For 14 crystals that contain rhenium, the volume per atom, density and density of states near the Fermi level were calculated at the PBEsol level using Quantum ESPRESSO. The results are collected in the following table.

```
crystal,volume per atom (Å³),density (g/cm³),DOS within 0.2 eV of the Fermi level (states/eV per atom)
Li4ReO4 (I4/m),9.7,5.277,0.18
AlRe2B2 (Cmmm),10.5,13.306,0.31
RuRe2B2 (P4/mbm),10.7,15.412,0.62
Sr2MgReO6 (I4/m),12.1,6.592,0.41
ReTcO6 (P4/mmm),13.1,6.024,0.25
AlRe2 (I4/mmm),14.1,15.693,0.45
RuRe3 (Imm2),14.2,19.254,0.71
RuRe (CsCl type),14.2,16.769,1.75
ReGe (P2_13),14.5,14.786,0.71
TiRe (CsCl type),14.6,13.276,0.75
AlAgRe2 (P4/mmm),14.7,14.351,0.85
GaAuRe2 (P4/mmm),14.7,18.012,0.74
Re3Mo (P6_3/mmc),14.8,18.402,1.04
ReMo2 (Fmmm),15.1,13.905,0.88
```

As a rule, though not without exception, a crystal with a larger volume per atom also has a higher density of states near the Fermi level. Compare GaAuRe2 and RuRe: the volume per atom is 14.7 Å³ for GaAuRe2 and 14.2 Å³ for RuRe, so GaAuRe2 has the larger volume per atom. Its density of states near the Fermi level, however, is lower: 0.74 states/eV per atom against 1.75 states/eV per atom. The mean volume per atom is 11.6 Å³ over the 3 crystals that contain oxygen and 13.8 Å³ over the rest. The largest volume per atom in the table belongs to ReMo2, with 15.1 Å³. The smallest belongs to Li4ReO4, with 9.7 Å³.